Table of density of states near the Fermi level and work function for films with (10-10) faces that contain palladium

Calculated density of states near the Fermi level and work function are given here for 9 films with (10-10) faces that contain palladium. The method is r2SCAN, and the program is VASP 6.6.1. Before these calculations, all structures were relaxed with PBEsol.

```
crystal             crystal structure                     film  DOS within 0.2 eV of the Fermi level (states/eV per atom)  work function (eV)
CoPdSn2(10-10)                  P-3m1                   13.6 Å                                                      0.515                 4.3
LaZnPd2(10-10)               P6_3/mmc                    7.6 Å                                                      0.525                 3.2
LaInPd2(10-10)               P6_3/mmc                   12.0 Å                                                      0.594                 3.2
PdPt2Sn6(10-10)                 P-3m1                    3.9 Å                                                      0.415                 4.6
Pd(10-10)                         hcp                    9.4 Å                                                      1.581                 5.2
AgAuPd2Sn2(10-10)               P-3m1                    4.0 Å                                                      0.442                 4.5
MnPdGe(10-10)                   P-62m                   10.2 Å                                                      0.346                 4.5
Y3Ga3Pd2Pt4(10-10)                  –  11 Å, Pd at the surface                                                      0.507                 3.5
MgPdO2(10-10)                    R-3m                    4.4 Å                                                      0.652                 5.0
```

The density of states near the Fermi level does not follow the work function in any clear way here.